# Computed elastic constant C13 and lattice thermal conductivity at 300 K for a set of crystals of space group P3m1

We begin with a table of 9 crystals of space group P3m1. It shows the elastic constant C13 and lattice thermal conductivity at 300 K of each crystal, calculated in the unnamed code with PBEsol.

| crystal | C13 (GPa) | lattice thermal conductivity at 300 K (W/(m K)) |
|---|---|---|
| Al2GaInSb4 | 25.3 | 11.72 |
| Ga4In2Sb3As3 | 28.4 | 13.23 |
| Al2Ga4Sb3As3 | 29.6 | 19.51 |
| Ga2InSbAs2 | 29.7 | 7.19 |
| GaAlAs2 | 32.9 | 30.67 |
| Cd6Te3Se2S | 33.3 | 3.07 |
| Cd4Te2SeS | 33.8 | 3.25 |
| Ga4B2Sb3As3 | 39.6 | 5.21 |
| ScIn5N6 | 94.9 | 59.29 |

Of the crystals in the table, ScIn5N6 has the highest elastic constant C13, 94.9 GPa, and Al2GaInSb4 has the lowest, 25.3 GPa. We find no clear connection between elastic constant C13 and lattice thermal conductivity at 300 K among these crystals. A similar elastic constant C13 does not imply a similar lattice thermal conductivity at 300 K, as GaAlAs2 (32.9 GPa, 30.67 W/(m K)) and Cd6Te3Se2S (33.3 GPa, 3.07 W/(m K)) show.